# Mean nearest-neighbour distance, minimum optical phonon frequency, minimum direct gap and lattice thermal conductivity at 300 K for a set of crystals that contain germanium

In the unnamed code, we ran r2SCAN calculations on 8 crystals that contain germanium. The table holds the resulting mean nearest-neighbour distance, minimum optical phonon frequency, minimum direct gap and lattice thermal conductivity at 300 K.

| crystal | structure | mean nearest-neighbour distance (Å) | min. optical phonon at Γ (cm⁻¹) | minimum direct gap (eV) | lattice thermal conductivity at 300 K (W/(m K)) |
|---|---|---|---|---|---|
| ZnCu2GeSe4 | I-4 | 2.406 | 62.39 | 0.31 | 6.27 |
| SiGe3 | P-3m1 | 2.408 | 58.26 | 0.57 | 45.88 |
| Ge3SnO8 | Immm | 1.898 | 133.56 | 2.10 | 22.73 |
| Si3Ge3N8 | R-3m | 1.834 | 152.16 | 2.27 | 49.48 |
| TiGeO4 | I4_1/a | 1.806 | 137.84 | 3.09 | 5.45 |
| TiGeO4 | Pmc2_1 | 1.809 | 92.84 | 3.42 | 9.02 |
| ZrGeO4 | I4_1/a | 1.833 | 169.26 | 4.73 | 13.30 |
| Zr2SiGeO8 | I-4 | 1.782 | 168.85 | 4.86 | 11.93 |

In most cases, the crystals whose mean nearest-neighbour distance is larger are those whose minimum direct gap is smaller. Not every pair fits. Take ZrGeO4 (mean nearest-neighbour distance 1.833 Å, minimum direct gap 4.73 eV) and TiGeO4 (I4_1/a) (mean nearest-neighbour distance 1.806 Å, minimum direct gap 3.09 eV): ZrGeO4 has the larger mean nearest-neighbour distance, yet its minimum direct gap is larger.